Here are calculated Debye temperature, Poisson's ratio and bulk modulus for 11 crystals of three elements. The calculations were done with SevenNet-l3i5 in SevenNet 0.13.0.

| crystal | structure | elastic Debye temperature (K) | Poisson's ratio | bulk modulus (GPa) |
|---|---|---|---|---|
| Mg3ZnO4 | Pm-3m | 714.79 | 0.251 | 153.7 |
| HfSi3Se8 | C2/m | 251.43 | 0.270 | 46.4 |
| ZrSiO4 | Cmmm | 758.39 | 0.290 | 246.7 |
| Cs2MoCl6 | Fm-3m | 117.63 | 0.325 | 10.4 |
| Lu2Mn2O7 | Fd-3m | 526.75 | 0.279 | 188.4 |
| TiV3N4 | Pm-3m | 498.23 | 0.404 | 273.3 |
| NbCo6Mo | P-6m2 | 357.80 | 0.394 | 243.8 |
| FeCu3S4 | P-43m | 209.49 | 0.348 | 33.6 |
| ZnCd3F8 | Cmmm | 293.53 | 0.367 | 81.5 |
| ScInO3 | R-3c | 442.75 | 0.326 | 131.6 |
| HfPdSi2 | Pmma | 284.32 | 0.348 | 118.9 |

In this set, Debye temperature and Poisson's ratio do not seem to be related in any clear way. Of the entries, 4 contain oxygen. Their mean Poisson's ratio is 0.286, while the other crystals come to 0.351. The highest Poisson's ratio in the table belongs to TiV3N4 (0.404), the lowest to Mg3ZnO4 (0.251).